We report the minimum direct gap, mean nearest-neighbour distance and density of 11 crystals of two elements, calculated at the vdW-DF2 level with SIESTA 5.4.2. Mean atomic masses are taken from the chemical formulas rather than from the calculations.

| crystal | structure | mean atomic mass (u) | minimum direct gap (eV) | mean nearest-neighbour distance (Å) | density (g/cm³) |
|---|---|---|---|---|---|
| K3Sb | P6_3/mmc | 59.76 | 0.278 | 3.5669 | 2.244 |
| KCl | rock salt | 37.27 | 4.863 | 3.1623 | 1.957 |
| CsF | rock salt | 75.95 | 5.419 | 3.0427 | 4.477 |
| BiBr3 | P2_1/c | 112.17 | 2.443 | 2.9761 | 5.065 |
| NaCl | rock salt | 29.22 | 4.975 | 2.8488 | 2.099 |
| Mg2Si | antifluorite | 25.56 | 1.747 | 2.7895 | 1.905 |
| YN | rock salt | 51.46 | 0.831 | 2.4968 | 5.490 |
| InF3 | ReO3 type | 42.95 | 3.318 | 2.1298 | 3.691 |
| Ta2O5 | I4/mmm | 63.13 | 1.607 | 1.9380 | 5.319 |
| NiO2 | P6_3/mmc | 30.23 | 0.917 | 1.9325 | 4.374 |
| Al2O3 | C2/m | 20.39 | 4.610 | 1.8297 | 3.340 |

The density and the mean atomic mass broadly rise together: where the density is higher, the mean atomic mass is mostly higher. An exception appears for YN and CsF, where YN has the higher density (5.490 g/cm³ against 4.477 g/cm³) but a lower mean atomic mass (51.46 u against 75.95 u). Density is mean atomic mass over volume per atom, so the larger volume per atom of CsF (28.2 Å³ against 15.6 Å³ for YN) makes it the less dense crystal despite its heavier atoms. NiO2 and K3Sb do not follow the tendency either, since NiO2 has the higher density (4.374 g/cm³ vs. 2.244 g/cm³) while its mean atomic mass is lower than that of K3Sb (30.23 u vs. 59.76 u). Comparing K3Sb and NiO2, the heavier atoms of K3Sb are more than offset by the room they occupy: the volume per atom is 44.2 Å³ against 11.5 Å³. This is why K3Sb is less dense. YN shows the highest density in the table, at 5.490 g/cm³, while Mg2Si shows the lowest, at 1.905 g/cm³.